Crystals of space group P3m1: densities of states near the Fermi level

For 19 crystals of space group P3m1, the densities of states near the Fermi level listed here come from calculations with LDA, carried out in VASP. The geometry of each crystal came from an earlier relaxation with PBEsol, a method other than the one used for the values here. Unlike the other columns, the mean atomic mass needs no calculation of this kind, since it comes straight from the formula.

<table>
<tr><th>crystal</th><th>DOS within 0.2 eV of the Fermi level (states/eV per atom)</th><th>mean atomic mass (u)</th></tr>
<tr><td>GaIn2SbAs2</td><td>0.070</td><td>95.16</td></tr>
<tr><td>Si2Ge3C</td><td>0.084</td><td>47.68</td></tr>
<tr><td>Si5Pb</td><td>0.159</td><td>57.94</td></tr>
<tr><td>Si3Ge2SnC2</td><td>0.226</td><td>46.53</td></tr>
<tr><td>TaSi3Ge2C2</td><td>0.245</td><td>54.31</td></tr>
<tr><td>GeSn3C2</td><td>0.246</td><td>75.46</td></tr>
<tr><td>In2Cu2Au</td><td>0.256</td><td>110.74</td></tr>
<tr><td>Si2SnPbC2</td><td>0.317</td><td>67.68</td></tr>
<tr><td>SrAl2InSb</td><td>0.320</td><td>75.63</td></tr>
<tr><td>ZrHfGeSe6</td><td>0.374</td><td>90.69</td></tr>
<tr><td>ZrHfSnSe6</td><td>0.403</td><td>95.81</td></tr>
<tr><td>MoSiC2</td><td>0.431</td><td>37.01</td></tr>
<tr><td>ZrHfSiSe6</td><td>0.450</td><td>85.74</td></tr>
<tr><td>Al5NiCuPt2</td><td>0.499</td><td>71.92</td></tr>
<tr><td>TiSnSe</td><td>0.603</td><td>81.85</td></tr>
<tr><td>CoNiSbAs</td><td>0.621</td><td>78.58</td></tr>
<tr><td>CoNiCu2</td><td>0.696</td><td>61.18</td></tr>
<tr><td>Co3NiSiPb</td><td>1.274</td><td>78.46</td></tr>
<tr><td>CoRh</td><td>1.450</td><td>80.92</td></tr>
</table>

The highest density of states near the Fermi level in the table belongs to CoRh, at 1.450 states/eV per atom, while GaIn2SbAs2 sits at the other end with 0.070 states/eV per atom. No consistent relation between the density of states near the Fermi level and the mean atomic mass emerges from these values. Whether all of these crystals can be produced is a question such calculations leave open. Some of them are, for now, purely hypothetical.